The table below gives the band gap and effective hole mass of 7 crystals that contain zinc, calculated with revPBE in FLEUR MaX-R8.1. The crystal structures had been relaxed with PBE before these calculations.

```
crystal            band gap (eV)  hole mass (mₑ)
CaZnO2 (P-6m2)             0.846            1.18
Zn2TeSe (P3m1)             0.550            0.22
BaZnNF (P4/nmm)            1.619            0.88
MgZnRh4O8 (F-43m)          0.868            2.45
Zn2CdHgS4 (P3m1)           0.796            0.36
Y2ZnO4 (R3m)               2.413            2.60
ZnS (zinc blende)          2.143            0.38
```

Crystals with a larger effective hole mass tend to have a larger band gap as well. The trend does not hold for CaZnO2 and ZnS. Although CaZnO2 has a larger effective hole mass (1.18 mₑ versus 0.38 mₑ), its band gap is smaller, at 0.846 eV compared with 2.143 eV.

The mean effective hole mass is 2.08 mₑ among the 3 crystals that contain oxygen and 0.46 mₑ among those that do not. The effective hole mass is largest for Y2ZnO4 and smallest for Zn2TeSe, with values of 2.60 mₑ and 0.22 mₑ.